This table gives 9 films that contain magnesium and their ionisation energy, minimum direct gap and surface energy. All values come from PBE calculations run in VASP 6.6.1.

```
crystal          crystal structure    film  ionisation energy (eV)  minimum direct gap (eV)  surface energy (J/m²)
MgHfN2(110)                  I-42d   6.9 Å                     3.8                    1.136                   1.75
MgC2(001)                   I4/mmm   8.4 Å                     6.8                    2.766                   1.03
Mg4SiGe(11-20)                R-3m   4.5 Å                     3.8                    0.415                   0.71
MgF2(100)                   rutile   9.4 Å                     9.5                    6.496                   0.67
BaMg2Sb2(10-11)              P-3m1  14.9 Å                     4.6                    0.902                   0.63
Mg2Ge(111)            antifluorite  14.8 Å                     3.3                    0.743                   0.57
MgZn4S5(11-20)                 R3m   7.8 Å                     6.2                    2.692                   0.41
MgSnAs2(11-20)                 R3m   4.3 Å                     5.4                    1.306                   0.39
Mg3Br4F2(100)               I4/mmm  15.7 Å                     7.3                    3.479                   0.10
```

The minimum direct gap ranges from 0.415 eV for Mg4SiGe(11-20) to 6.496 eV for MgF2(100). Crystals with a higher ionisation energy mostly have a larger minimum direct gap as well. Mg4SiGe(11-20) and Mg2Ge(111) are an exception. Mg4SiGe(11-20) has the higher ionisation energy (3.8 eV against 3.3 eV). Yet its minimum direct gap is smaller, at 0.415 eV against 0.743 eV.